Computed maximum shift of a host atom, outward shift of the neighbours and maximum gap near the Fermi level for point defects in crystals that contain indium

Using the unnamed code, the maximum shift of a host atom, outward shift of the neighbours and maximum gap near the Fermi level were calculated at the PBE level for 8 point defects in crystals that contain indium, and the values are summarised in the following table.

| crystal | crystal structure | defect | max. shift of a host atom (Å) | mean outward shift of neighbours (Å) | max. gap near the Fermi level (eV) |
|---|---|---|---|---|---|
| InBO3 | R-3c | B vacancy, cell of 39 atoms | 0.04 | -0.006 | 1.572 |
| Al2In2AsP3 | Amm2 | In-on-Al antisite (next to 4 P), cell of 32 atoms | 0.16 | 0.147 | 1.189 |
| AlGaIn2O6 | P-6m2 | O vacancy (next to 1 Ga and 3 In), cell of 39 atoms | 0.19 | -0.002 | 0.720 |
| InAs | zinc blende | As vacancy, cell of 31 atoms | 0.24 | -0.241 | 0.419 |
| Al2InSb3 | Cm | In vacancy (site 2 of 2), cell of 23 atoms | 0.36 | -0.275 | 0.467 |
| AlInAsP | P3m1 | In vacancy, cell of 35 atoms | 0.50 | -0.374 | 0.559 |
| Al2GaIn2P5 | Pm | P vacancy (site 8 of 10), cell of 39 atoms | 0.54 | -0.174 | 0.445 |
| Zn2InAgSe4 | Cm | In vacancy, cell of 31 atoms | 0.68 | -0.283 | 0.385 |

Broadly speaking, the maximum shift of a host atom and the maximum gap near the Fermi level move in opposite directions: where the former is larger, the latter is usually smaller. The comparison of the In vacancy in AlInAsP with the As vacancy in InAs runs counter to this trend. Although the In vacancy in AlInAsP has the larger maximum shift of a host atom of the two (0.50 Å against 0.24 Å), its maximum gap near the Fermi level is larger (0.559 eV against 0.419 eV). The largest maximum shift of a host atom in the table is that of the In vacancy in Zn2InAgSe4 (0.68 Å), and the smallest is that of the B vacancy in InBO3 (0.04 Å).